## Films with (11-20) faces compared by ionisation energy, band gap and electron affinity

We calculated the ionisation energy, band gap and electron affinity for 14 films with (11-20) faces, using r2SCAN+rVV10 in VASP, and collected the results in the table that follows. The geometries used here come from an earlier relaxation with PBE.

```
crystal	crystal structure	film	ionisation energy (eV)	band gap (eV)	electron affinity (eV)
BaCO3(11-20)	R3m	10.8 Å	5.417	4.54	0.9
MgZnTe2(11-20)	P3m1	4.5 Å	6.072	3.21	2.9
MgZnO2(11-20)	P3m1	9.9 Å	6.006	2.47	3.5
GaAlN2(11-20)	–	8 Å, Ga at the surface	5.957	2.43	3.5
Mg2BeCd2Te5(11-20)	R3m	9.0 Å	5.830	2.36	3.5
GaP(11-20)	–	8 Å, P at the surface	5.812	1.99	3.8
AlGa2N3(11-20)	P3m1	4.8 Å	5.662	1.57	4.1
GaAlSb2(11-20)	P3m1	8.8 Å	5.153	1.16	4.0
GaInSb2(11-20)	P3m1	9.1 Å	4.992	1.11	3.9
MgZrN2(11-20)	R-3m	8.0 Å	3.929	1.10	2.8
AlGaAsN(11-20)	R3m	7.1 Å	5.091	1.06	4.0
TiSi3C4(11-20)	P3m1	7.8 Å	4.878	0.99	3.9
ZnSnAs2(11-20)	P3m1	8.4 Å	5.194	0.71	4.5
Zr2Rh2BiSb(11-20)	R3m	9.0 Å	4.131	0.29	3.8
```

The ionisation energy and the band gap go the same way on the whole, in that the higher the one, the larger the other, as a rule rather than without fail. An exception is GaAlN2(11-20): its ionisation energy is higher than that of BaCO3(11-20) (5.957 eV against 5.417 eV), yet its band gap is smaller (2.43 eV against 4.54 eV). Of all the crystals here, the ionisation energy is highest for MgZnTe2(11-20) (6.072 eV) and lowest for MgZrN2(11-20) (3.929 eV).